**Density and density of states near the Fermi level of crystals of three elements**

This table covers 9 crystals of three elements and gives density and density of states near the Fermi level for each. The values come from rSCAN calculations run in VASP.

```
crystal,density (g/cm³),DOS within 0.2 eV of the Fermi level (states/eV per atom)
SiGeSn2 (R3m),4.975,0.2
Nb2GeC (P6_3/mmc),7.764,0.3
Li2GaAu (F-43m),7.914,0.3
Fe3Co2Ni (P-3m1),8.376,1.1
In2NiAg (P3m1),8.605,0.5
Mg2PdPt (Heusler),9.369,0.3
TaNbMo2 (P4/mmm),11.629,0.6
NiHgPb4 (I422),11.880,0.5
TiTa2W (Heusler),14.499,1.4
```

No crystal in the table exceeds TiTa2W in density, at 14.499 g/cm³. None falls below SiGeSn2, at 4.975 g/cm³. Where the density of states near the Fermi level is higher, the density is mostly higher too. Compare Fe3Co2Ni with NiHgPb4. The density of states near the Fermi level is 1.1 states/eV per atom for Fe3Co2Ni and 0.5 states/eV per atom for NiHgPb4. The density is 8.376 g/cm³ and 11.880 g/cm³. So Fe3Co2Ni has the higher density of states near the Fermi level and yet the lower density.